Maximum zone-centre phonon frequency without LO shift and mean nearest-neighbour distance of crystals of space group I4mm

The table lists the maximum zone-centre phonon frequency without LO shift and mean nearest-neighbour distance of 13 crystals of space group I4mm, calculated with SevenNet-l3i5 in SevenNet 0.13.0. The column for mean atomic mass is derived from the formula and does not depend on the calculations.

```
crystal,mean atomic mass (u),"max. phonon at Γ, no LO shift (cm⁻¹)",mean nearest-neighbour distance (Å)
CrW3O12,49.72,1059.6,1.83
Ca3NbAlO7,29.34,740.5,2.03
KYIrO4,54.89,635.3,2.10
KCeIrO4,62.20,590.0,2.11
SrCuPbO4,60.34,569.2,2.12
Sc3AlInN5,34.67,736.3,2.14
Sr3ScNbO7,42.73,725.8,2.14
InBiSO2,77.57,503.8,2.40
TaNbSe5,95.53,277.2,2.48
CoNiRu,72.90,346.5,2.50
TiTaNbSi3,67.66,415.5,2.56
AlAgPtRu2,106.41,332.4,2.66
Zr4Ti4Ag3Au,89.75,220.2,2.87
```

- For the majority of entries, a higher mean atomic mass is accompanied by a lower maximum zone-centre phonon frequency without LO shift.
- The tendency does not hold for CrW3O12 relative to Sc3AlInN5: with 49.72 u against 34.67 u, CrW3O12 has the higher mean atomic mass, but its maximum zone-centre phonon frequency without LO shift of 1059.6 cm⁻¹ is higher than that of Sc3AlInN5, 736.3 cm⁻¹.
- Averaged over the 7 crystals that contain oxygen, the maximum zone-centre phonon frequency without LO shift is 689.2 cm⁻¹. For the remaining crystals, the mean is 388.0 cm⁻¹.
- Among the entries, the highest maximum zone-centre phonon frequency without LO shift belongs to CrW3O12, at 1059.6 cm⁻¹, and the lowest to Zr4Ti4Ag3Au, at 220.2 cm⁻¹.